### Computed formation energy, Fermi velocity, mean nearest-neighbour distance and density of states near the Fermi level in crystals that contain nickel

Each of the 7 crystals that contain nickel below was calculated with SCAN+rVV10 in VASP, and the table gives the resulting formation energy, Fermi velocity, mean nearest-neighbour distance and density of states near the Fermi level.

| crystal | structure | formation energy (eV/atom) | mean Fermi velocity (×10⁵ m/s) | mean nearest-neighbour distance (Å) | DOS within 0.2 eV of the Fermi level (states/eV per atom) |
|---|---|---|---|---|---|
| FeCo2Ni | P2/m | -0.0763 | 3.59 | 2.454 | 0.671 |
| NiAuPdSn | P3m1 | -0.0792 | 4.97 | 2.507 | 0.469 |
| NiRh2 | Immm | 0.0533 | 2.93 | 2.565 | 1.521 |
| FeNiPd2 | P2/m | -0.0817 | 4.51 | 2.597 | 0.579 |
| InNiAuSn | P3m1 | -0.2793 | 8.40 | 2.600 | 0.443 |
| FeNiPt2 | P2/m | -0.2832 | 4.75 | 2.601 | 0.611 |
| NiAuSnSb | P3m1 | -0.2583 | 7.66 | 2.622 | 0.388 |

Of the crystals in the table, NiRh2 has the highest density of states near the Fermi level, 1.521 states/eV per atom, and NiAuSnSb the lowest, 0.388 states/eV per atom. Sorting by Fermi velocity roughly sorts by density of states near the Fermi level as well, but in the opposite direction. Compare InNiAuSn and NiAuSnSb: the Fermi velocity is 8.40 ×10⁵ m/s for InNiAuSn and 7.66 ×10⁵ m/s for NiAuSnSb, while the density of states near the Fermi level is 0.443 states/eV per atom and 0.388 states/eV per atom. So here the higher Fermi velocity goes with the higher density of states near the Fermi level. Averaged over the 3 crystals that contain tin, the density of states near the Fermi level is 0.433 states/eV per atom. Over the rest it is 0.845 states/eV per atom. Some of these crystals exist only on paper. Calculations like these do not show which of them can be made.